Computed distance to the site's neighbours and change in volume per atom of selected point defects in crystals that contain sulfur

For this report I calculated the distance to the site's neighbours and change in volume per atom of 12 point defects in crystals that contain sulfur, using PBEsol in VASP, and the results are gathered in the table below.

\begin{tabular}{lrrrr}
\hline
crystal & crystal structure & defect & mean distance to neighbours (Å) & change in volume (\%) \\
\hline
SnPb3S4 & P4/mmm & 12.5\% Bi & 3.033 & 4.0 \\
Zn2GaCuS4 & I-42m & 6.25\% Br & 2.595 & 2.7 \\
ZnCd2SeS2 & Imm2 & Br-doped, cell of 30 atoms & 2.782 & 2.2 \\
NiS & R3m & 16.7\% Cu & 2.404 & 2.1 \\
ZnS & R3m & 16.7\% As & 2.449 & 1.9 \\
BaNiS2 & P4/nmm & 12.5\% Al & 2.353 & 1.7 \\
K2S & antifluorite & Se-doped, cell of 24 atoms & 3.249 & 1.4 \\
Ni3Sn2S2 & R-3m & Pb-doped, cell of 28 atoms & 2.829 & 1.4 \\
Sb4Te3S3 & P1 & Hf-doped, cell of 30 atoms & 2.717 & 1.0 \\
Mg2HgSeS2 & P3m1 & Sb-doped, cell of 24 atoms & 2.707 & 1.0 \\
TiSn3Se2S6 & Cm & Br-doped, cell of 24 atoms & 2.840 & 0.8 \\
NbSnS2 & P6\_3/mmc & 6.25\% O & 2.082 & -0.8 \\
\hline
\end{tabular}

Looking at the distance to the site's neighbours, the two ends of the range are Se-doped K2S at 3.249 Å and NbSnS2 with 6.25% O at 2.082 Å. No clear trend links the distance to the site's neighbours to the change in volume per atom in this set of results.